Computed maximum gap near the Fermi level and substitution energy of point defects in crystals that contain oxygen

The table contains 8 point defects in crystals that contain oxygen together with their maximum gap near the Fermi level and substitution energy, which were calculated with r2SCAN+D3(BJ)-ATM in the unnamed code.

```
crystal    crystal structure                      defect  max. gap near the Fermi level (eV)  substitution energy (eV)
Ta2O5                   Cmmm  Au-doped, cell of 28 atoms                                1.03                      13.1
CaO                rock salt  As-doped, cell of 32 atoms                                2.69                       8.4
Mg2ZnCdO4             P4/mmm   P-doped, cell of 32 atoms                                0.34                       7.2
ScTaO4                  P2/c  Re-doped, cell of 24 atoms                                2.09                       5.9
NbInO4                  P2/c  Cd-doped, cell of 24 atoms                                3.69                       3.4
Si3GeO8                 Cmmm   F-doped, cell of 48 atoms                                4.02                       3.4
Mg2GeO4               spinel  In-doped, cell of 56 atoms                                3.98                       3.3
Sc2Ge2O7                C2/m  Sn-doped, cell of 33 atoms                                4.72                       1.0
```

I found that a larger maximum gap near the Fermi level usually went together with a lower substitution energy. Au-doped Ta2O5 and P-doped Mg2ZnCdO4 went against this. With 1.03 eV, Au-doped Ta2O5 had a larger maximum gap near the Fermi level than P-doped Mg2ZnCdO4, which had 0.34 eV. Even so, the substitution energy of Au-doped Ta2O5, 13.1 eV, was higher than that of P-doped Mg2ZnCdO4, 7.2 eV. Au-doped Ta2O5 had the highest substitution energy of all the crystals, 13.1 eV, whereas the substitution energy of Sn-doped Sc2Ge2O7 was the lowest, 1.0 eV. The 3 crystals that contain germanium had a mean substitution energy of 2.6 eV, while the mean for the remaining crystals was 7.6 eV.